## The density of states near the Fermi level and change in volume per atom of point defects in crystals that contain mercury

In this example, VASP and r2SCAN were used to calculate the density of states near the Fermi level and change in volume per atom for 7 point defects in crystals that contain mercury, and the results are collected in the table below.

```
crystal     crystal structure                      defect  DOS within 0.4 eV of the Fermi level (states/eV per atom)  change in volume (%)
Ac4LiHgGe2               R-3m                      25% Ba                                                      0.723                 1.769
ZrHg3              Cu3Au type  Sn-doped, cell of 32 atoms                                                      0.616                 1.643
LiHg                CsCl type   Y-doped, cell of 32 atoms                                                      0.335                 4.019
TaHg3              Cu3Au type                    8.33% Pb                                                      0.318                 1.584
Ag3Hg              Cu3Au type  Ga-doped, cell of 32 atoms                                                      0.264                −0.767
Cr2HgS4                spinel  In-doped, cell of 28 atoms                                                      0.223                 0.514
Hg4Pt                   Im-3m                    12.5% Mg                                                      0.185                −1.603
```

One trend stands out: when the change in volume per atom is larger, the density of states near the Fermi level is in most cases higher too. Looking closely, Y-doped LiHg and Ac4LiHgGe2 with 25% Ba do not fit the pattern. The change in volume per atom is 4.019 % for Y-doped LiHg and 1.769 % for Ac4LiHgGe2 with 25% Ba, while the density of states near the Fermi level is 0.335 states/eV per atom for Y-doped LiHg and 0.723 states/eV per atom for Ac4LiHgGe2 with 25% Ba, so the density of states near the Fermi level of Y-doped LiHg is lower. The largest change in volume per atom belongs to Y-doped LiHg, at 4.019 %. At the other end sits Hg4Pt with 12.5% Mg, whose change in volume per atom of −1.603 % is the smallest in the table.